# Table of mean nearest-neighbour distance and formation energy for crystals that contain gallium

Below are the mean nearest-neighbour distance and formation energy of 16 crystals that contain gallium. They were calculated with PET-MAD-S 1.6. The program was UPET.

| crystal | mean nearest-neighbour distance (Å) | formation energy (eV/atom) |
|---|---|---|
| Ga3SbAs2 (P3m1) | 2.4840 | -0.35 |
| ScGa2B3N6 (Cm) | 1.6677 | -0.74 |
| AlGa3AsN3 (P3m1) | 1.9870 | -0.45 |
| Ga2TeSe (P4_2/mcm) | 2.7091 | -0.35 |
| AlGa3In2N6 (P3m1) | 1.9586 | -0.57 |
| Al5Ga2InN8 (P-42m) | 1.9198 | -1.18 |
| Ga4AsP3 (P3m1) | 2.3744 | -0.48 |
| Ga2InN3 (R3) | 1.9767 | -0.44 |
| GaAgSn (R3m) | 2.8290 | 0.18 |
| Na2AlGaF8 (Amm2) | 1.9095 | -3.30 |
| AlGa5N6 (P3m1) | 1.9314 | -0.84 |
| Al4GaSb5 (Imm2) | 2.6723 | -0.26 |
| GaAlSb2 (P3m1) | 2.6659 | -0.24 |
| Ga10Sb7As2P (Pm) | 2.5365 | -0.27 |
| Ga6SbN5 (Cm) | 1.9747 | -0.32 |
| Ga4InSb3P2 (R3m) | 2.4974 | -0.28 |

Crystals with a higher formation energy mostly have a larger mean nearest-neighbour distance as well. Compare Ga10Sb7As2P with Ga2TeSe. The formation energy is higher for Ga10Sb7As2P (-0.27 eV/atom against -0.35 eV/atom). The mean nearest-neighbour distance is smaller for Ga10Sb7As2P (2.5365 Å against 2.7091 Å). This runs against the tendency. Another counterexample involves Ga6SbN5 and Ga4AsP3. Of the two, Ga6SbN5 has the higher formation energy: -0.32 eV/atom, while Ga4AsP3 has -0.48 eV/atom. Still, Ga6SbN5 has a mean nearest-neighbour distance of 1.9747 Å, which is smaller than the 2.3744 Å of Ga4AsP3.